Each row of the table is one of 11 crystals that contain iodine. The columns hold mean nearest-neighbour distance and elastic constant C44. These were obtained from calculations with PET-OMAD-S in UPET 0.3.1.

```
crystal	structure	mean nearest-neighbour distance (Å)	C44 (GPa)
TlPbI3	cubic perovskite	3.341	0
TlI	rock salt	3.436	2
K3I2Br	P4/mmm	3.564	3
SrI2	fluorite	3.422	4
K2IBr	P4/mmm	3.400	4
CsSnI2Br	P4/mmm	3.214	4
Sr2BIN2	R-3m	2.083	4
AgAuI2	P3m1	2.771	5
Cs2PbI5Br	I4mm	3.166	5
CsGeI3	R3m	3.038	8
Sr2PI	R-3m	3.112	17
```

The mean nearest-neighbour distance and the elastic constant C44 mostly move in opposite directions. Where the mean nearest-neighbour distance is larger, the elastic constant C44 is usually lower. Cs2PbI5Br and Sr2BIN2 are an example of an exception. Although the mean nearest-neighbour distance of Cs2PbI5Br is larger, at 3.166 Å against 2.083 Å, its elastic constant C44 is higher, at 5 GPa against 4 GPa.